Linear thermal expansion coefficient at 300 K and Debye temperature of crystals of three elements

For 9 crystals of three elements, the linear thermal expansion coefficient at 300 K and Debye temperature were calculated with PET-OMAD-S. The calculations were run in UPET 0.3.1, and the results are collected in the table below. Unlike the other columns, the mean atomic mass comes from the formula alone.

| crystal | structure | linear thermal expansion at 300 K (×10⁻⁶/K) | elastic Debye temperature (K) | mean atomic mass (u) |
|---|---|---|---|---|
| BNO4 | I-4 | 6 | 963.3 | 14.8 |
| HfV2B6 | R-3m | 6 | 871.5 | 38.4 |
| InB3P4 | P-43m | 3 | 580.2 | 33.9 |
| KYO2 | R-3m | 14 | 461.9 | 40.0 |
| ScAlCu2 | Heusler | 16 | 384.1 | 49.8 |
| HgAs2O6 | P-31m | 7 | 362.1 | 49.6 |
| Na8SeS3 | Pm-3m | 29 | 315.9 | 29.9 |
| K4BrCl3 | Pm-3m | 41 | 212.8 | 42.8 |
| Ba2PCl | R-3m | 22 | 199.2 | 85.3 |

The table shows a tendency for the linear thermal expansion coefficient at 300 K to decrease as the Debye temperature increases. BNO4 and InB3P4 run against this tendency. BNO4 has the higher Debye temperature (963.3 K against 580.2 K), yet its linear thermal expansion coefficient at 300 K is larger (6 ×10⁻⁶/K against 3 ×10⁻⁶/K). The Debye temperature ranges from 199.2 K for Ba2PCl to 963.3 K for BNO4.